I used VASP 6.6.1 with PBEsol to calculate the Young's modulus, band gap, maximum zone-centre phonon frequency without LO shift and elastic constant C12 of 11 crystals of space group Im-3m. The table collects the results.

| crystal | Young's modulus (GPa) | band gap (eV) | max. phonon at Γ, no LO shift (cm⁻¹) | C12 (GPa) |
|---|---|---|---|---|
| In4Pt | 83.2 | 0.00 | 198.70 | 52.1 |
| Al3InNi4 | 175.7 | 0.00 | 316.27 | 143.7 |
| TiAl3Ni4 | 204.6 | 0.00 | 352.98 | 145.6 |
| Al3Ni4Sn | 178.3 | 0.00 | 318.44 | 143.9 |
| Cs3RbI4 | 19.7 | 3.50 | 71.46 | 6.6 |
| Cs4ZnCl6 | 19.4 | 3.91 | 203.35 | 8.4 |
| K4Br3Cl | 25.8 | 4.14 | 125.77 | 6.0 |
| Cs3RbBr4 | 23.9 | 4.18 | 86.89 | 8.0 |
| Rb4Br3Cl | 25.8 | 4.19 | 99.42 | 7.3 |
| Cs3RbCl4 | 27.8 | 4.96 | 125.12 | 8.9 |
| Cs3RbF4 | 31.7 | 6.05 | 146.51 | 7.0 |

- Where the elastic constant C12 is higher, the maximum zone-centre phonon frequency without LO shift tends to be higher too.
- One deviation concerns Cs3RbBr4 and K4Br3Cl: with 8.0 GPa against 6.0 GPa, Cs3RbBr4 has the higher elastic constant C12, yet its maximum zone-centre phonon frequency without LO shift, 86.89 cm⁻¹, is lower than the 125.77 cm⁻¹ of K4Br3Cl.
- For Cs3RbF4 146.51 cm⁻¹, Cs3RbCl4 125.12 cm⁻¹, Cs3RbBr4 86.89 cm⁻¹, Cs3RbI4 71.46 cm⁻¹, I find the maximum zone-centre phonon frequency without LO shift falling with each step down the group.
- The maximum zone-centre phonon frequency without LO shift of TiAl3Ni4, 352.98 cm⁻¹, is the highest in the table, and that of Cs3RbI4, 71.46 cm⁻¹, is the lowest.
- The 3 crystals that contain nickel have a mean maximum zone-centre phonon frequency without LO shift of 329.23 cm⁻¹, the others one of 132.15 cm⁻¹.

As usual for PBEsol, the calculated band gaps are likely smaller than measured ones.